Below are 12 films with (11-20) faces with their work function and surface energy, as calculated using ABINIT with PBE.

```
crystal,crystal structure,film,work function (eV),surface energy (J/m²)
ZrNbC2(11-20),R-3m,6.5 Å,3.539,3.07
AlB2P3(11-20),P3m1,5.1 Å,5.306,1.03
AlB2AsP2(11-20),P3m1,5.2 Å,5.327,0.98
ScAl2P3(11-20),P-6m2,5.4 Å,4.556,1.04
TaNbP2(11-20),P-6m2,5.0 Å,4.399,2.30
TaP(11-20),WC type,8.3 Å,4.175,2.53
ScTaPd2Sn2(11-20),R3m,8.9 Å,4.200,1.56
MoP(11-20),WC type,11.3 Å,4.572,2.38
B4AsPN2(11-20),R3m,4.5 Å,5.281,0.42
MoN(11-20),WC type,4.3 Å,4.081,1.99
YbTlSeS(11-20),R3m,4.2 Å,4.691,0.45
WMoN2(11-20),P3m1,8.8 Å,4.167,1.20
```

The largest work function in the table belongs to AlB2AsP2(11-20) (5.327 eV), the smallest to ZrNbC2(11-20) (3.539 eV). Work function and surface energy tend to move in opposite directions here, with some exceptions. One exception: MoP(11-20) has the larger work function (4.572 eV against 4.167 eV for WMoN2(11-20)), yet its surface energy (2.38 J/m²) is higher than that of WMoN2(11-20) (1.20 J/m²).